Change in volume per atom and distance to the site's neighbours for a set of point defects in crystals that contain titanium

For 18 point defects in crystals that contain titanium, the change in volume per atom and distance to the site's neighbours were calculated with PET-OMat-S in UPET, and the results are collected in the table.

| crystal | crystal structure | defect | change in volume (%) | mean distance to neighbours (Å) |
|---|---|---|---|---|
| Hf2TiNbC4 | C2/m | Cl-doped, cell of 32 atoms | 2.9 | 2.511 |
| HfTiV2O8 | Immm | 4.17% N | 1.7 | 2.026 |
| Ti3WCN | Imm2 | 20% Mo | 0.0 | 2.085 |
| ZrHf2TiO8 | P-4m2 | P-doped, cell of 24 atoms | 4.7 | 2.366 |
| Zr2TiPtSi4 | Pm | 25% As, −2% biaxial strain in the (001) plane | 3.8 | 2.847 |
| TiTaAlC | P-3m1 | Si-doped, cell of 32 atoms | −0.8 | 2.957 |
| Ti3Al | P6_3/mmc | Fe-doped, cell of 24 atoms | −1.3 | 2.816 |
| Ti3Ir | Pm-3n | 16.7% Hf | 4.2 | 2.957 |
| Ti3TaSi3Ge | Pmm2 | V-doped, cell of 32 atoms | −0.6 | 2.793 |
| Ti2AlPt2P | R3m | Ir-doped, cell of 24 atoms | −0.3 | 2.548 |
| TiNbB4 | P6/mmm | Cl-doped, cell of 24 atoms | 7.6 | 2.215 |
| TiSi2 | Fddd | Hf-doped, cell of 36 atoms | 1.4 | 2.749 |
| TiVO4 | P-42_1m | Ta-doped, cell of 24 atoms | 3.3 | 1.996 |
| ZrHf2Ti2N5 | R-3m | 5% C | 0.4 | 2.254 |
| TiNiSi2 | P4/mmm | 12.5% Pd | 1.5 | 2.709 |
| Sr2HfTiO6 | I4/m | Ta-doped, cell of 40 atoms | −0.6 | 2.010 |
| Ti2Pd | I4/mmm | Pt-doped, cell of 27 atoms | −0.1 | 2.743 |
| Ti2SiGe | Pmmm | In-doped, cell of 32 atoms | 1.8 | 2.895 |

Of the crystals in the table, Cl-doped TiNbB4 has the largest change in volume per atom at 7.6 %, and Fe-doped Ti3Al has the smallest, at −1.3 %. Knowing the distance to the site's neighbours of a crystal in this table says little about its change in volume per atom.